Isotopically pure lattice thermal conductivity at 300 K and maximum zone-centre phonon frequency without LO shift of crystals with the rock-salt structure

Let's look at 9 crystals with the rock-salt structure. We use GPAW 26.7.0 with PBEsol to calculate their isotopically pure lattice thermal conductivity at 300 K and maximum zone-centre phonon frequency without LO shift, and the table sums them up.

| crystal | lattice thermal conductivity at 300 K, single isotopes (W/(m K)) | max. phonon at Γ, no LO shift (cm⁻¹) |
|---|---|---|
| BaSe | 8.4 | 107.94 |
| SrTe | 9.7 | 119.33 |
| KF | 5.8 | 182.46 |
| SrS | 12.8 | 185.32 |
| MgSe | 12.4 | 191.40 |
| SrO | 12.8 | 209.15 |
| CaS | 29.5 | 231.17 |
| MgS | 19.7 | 245.60 |
| NaF | 15.5 | 247.74 |

Of all these crystals, BaSe shows the lowest maximum zone-centre phonon frequency without LO shift at 107.94 cm⁻¹, while NaF reaches 247.74 cm⁻¹, the highest maximum zone-centre phonon frequency without LO shift here. The table shows a clear tendency. Crystals whose isotopically pure lattice thermal conductivity at 300 K is higher mostly have a maximum zone-centre phonon frequency without LO shift that is higher too. One exception shows up with CaS and NaF: CaS has the higher isotopically pure lattice thermal conductivity at 300 K (29.5 W/(m K) against 15.5 W/(m K)), and still its maximum zone-centre phonon frequency without LO shift is lower, 231.17 cm⁻¹ against 247.74 cm⁻¹. Averaging the maximum zone-centre phonon frequency without LO shift over the 3 crystals that contain sulfur gives 220.70 cm⁻¹. Over the remaining crystals it gives 176.34 cm⁻¹. The maximum zone-centre phonon frequency without LO shift decreases all the way along this series, where only one element moves down its group: MgS 245.60 cm⁻¹, CaS 231.17 cm⁻¹, SrS 185.32 cm⁻¹.